For 11 crystals that contain cobalt, maximum zone-centre phonon frequency without LO shift, elastic constant C11, shear modulus and elastic constant C44 were calculated with PET-OMat-S using UPET. The results are given below.

\begin{tabular}{lrrrr}
\hline
crystal & max. phonon at Γ, no LO shift (cm⁻¹) & C11 (GPa) & shear modulus (GPa) & C44 (GPa) \\
\hline
Mn3Co3Sn2 (P-4m2) & 257.2 & 143.68 & 46.9 & 70.23 \\
CdCo3O4 (P-4m2) & 496.3 & 174.57 & 26.0 & 40.88 \\
CoSnF6 (Fm-3m) & 605.8 & 177.74 & 32.3 & 16.69 \\
Al3CoNiRh (P4mm) & 372.9 & 235.44 & 81.7 & 116.62 \\
Ga3Co2Ir (P4/mmm) & 257.0 & 248.36 & 69.4 & 82.91 \\
Co4NiSi10 (R-3m) & 378.7 & 263.79 & 65.8 & 61.35 \\
ScInCo6N2 (P4/mmm) & 587.6 & 291.04 & 80.8 & 75.64 \\
MnFe7CoNi5 (P4mm) & 282.6 & 291.05 & 80.8 & 119.60 \\
Al6Co2NiIr3 (P-3m1) & 342.4 & 313.16 & 51.2 & 47.26 \\
NbCo2Ru (P4/mmm) & 229.9 & 324.07 & 114.4 & 150.79 \\
MnFeCo3Pt3 (R-3m) & 271.0 & 324.48 & 94.0 & 76.70 \\
\hline
\end{tabular}

Crystals with a higher maximum zone-centre phonon frequency without LO shift mostly have a lower elastic constant C44. The tendency does not hold for Al3CoNiRh compared with Mn3Co3Sn2. Although the maximum zone-centre phonon frequency without LO shift of Al3CoNiRh is higher (372.9 cm⁻¹ against 257.2 cm⁻¹), its elastic constant C44, 116.62 GPa, is higher than the 70.23 GPa of Mn3Co3Sn2.